Densities of states near the Fermi level for a set of crystals that contain gallium

For 13 crystals that contain gallium, the densities of states near the Fermi level were calculated with r2SCAN in GPAW 26.7.0 and collected in the table below. The crystal structures had been relaxed with LDA before these calculations. Mean atomic masses were taken from the formulas, not from the calculations.

```
crystal	DOS within 0.2 eV of the Fermi level (states/eV per atom)	mean atomic mass (u)
GaSi (I-4m2)	0.38	49
GaSi (rock salt)	0.38	49
AlGa3PN3 (P3m1)	0.04	39
GaP (NiAs type)	0.32	50
Al2Ga2AsN3 (Cm)	0.03	39
RbGaCuN2 (P-4m2)	0.77	49
GaSbN2 (P-4m2)	0.35	55
GaCuSe2 (Pmn2_1)	0.02	73
AlGa3SbN3 (P3m1)	0.14	50
GaBSb2 (P3m1)	0.06	81
Ga3AsPN (P3m1)	0.07	55
GaSi (zinc blende)	0.54	49
Ga4CuRu (Pmmm)	0.33	74
```

The highest density of states near the Fermi level in the table belonged to RbGaCuN2 (0.77 states/eV per atom), the lowest to GaCuSe2 (0.02 states/eV per atom). Across these crystals, the mean atomic mass and the density of states near the Fermi level varied without any clear relation to each other. Although GaCuSe2 and Ga4CuRu were close in mean atomic mass, at 73 u and 74 u, their densities of states near the Fermi level of 0.02 states/eV per atom and 0.33 states/eV per atom were clearly apart.